**Calculated densities of states near the Fermi level of crystals of space group Amm2**

This table holds the densities of states near the Fermi level for 8 crystals of space group Amm2. None of it is measured: the numbers were computed with PBEsol, using CP2K. Keep in mind that the geometries were taken from an r2SCAN relaxation done beforehand. Keep in mind that the mean atomic mass is fixed by the formula and is not an output of the calculations.

```
crystal	mean atomic mass (u)	DOS within 0.2 eV of the Fermi level (states/eV per atom)
TaWMo	153.58	0.5
TiAl2CoNi2	46.36	0.6
Al3NiPtMo	71.78	0.7
Hf2TiTaN2	102.30	0.4
TiTaAl3Co	61.45	0.4
Pd2Ir3RuSi3	108.31	0.7
TaNb4N5	62.26	0.1
ZrHf2TiN2	87.35	0.5
```

We see no clear connection between the mean atomic mass and the density of states near the Fermi level in these crystals.